In this section I turn to 12 crystals of space group R3m that contain carbon. Their elastic constant C11 and maximum zone-centre phonon frequency without LO shift, as listed below, come from calculations with PBEsol that I carried out in the unnamed plane-wave code.

| crystal | C11 (GPa) | max. phonon at Γ, no LO shift (cm⁻¹) |
|---|---|---|
| TaWMoC2 | 531.6 | 666.4 |
| Ta2Nb2C3 | 521.6 | 697.6 |
| WMoC | 519.9 | 675.2 |
| TaNbMoC2 | 507.3 | 646.0 |
| NbVBC | 494.5 | 702.9 |
| TiVMoC2 | 470.8 | 690.8 |
| HfVMoC2 | 448.6 | 673.8 |
| VWPC | 395.3 | 704.1 |
| NbSiC2 | 371.2 | 699.0 |
| NbVPC | 369.3 | 646.2 |
| ZrHfC | 295.6 | 590.2 |
| Ti7VC4 | 284.6 | 739.4 |

Between elastic constant C11 and maximum zone-centre phonon frequency without LO shift the table shows no evident connection. The maximum zone-centre phonon frequency without LO shift ranges from 590.2 cm⁻¹ for ZrHfC to 739.4 cm⁻¹ for Ti7VC4.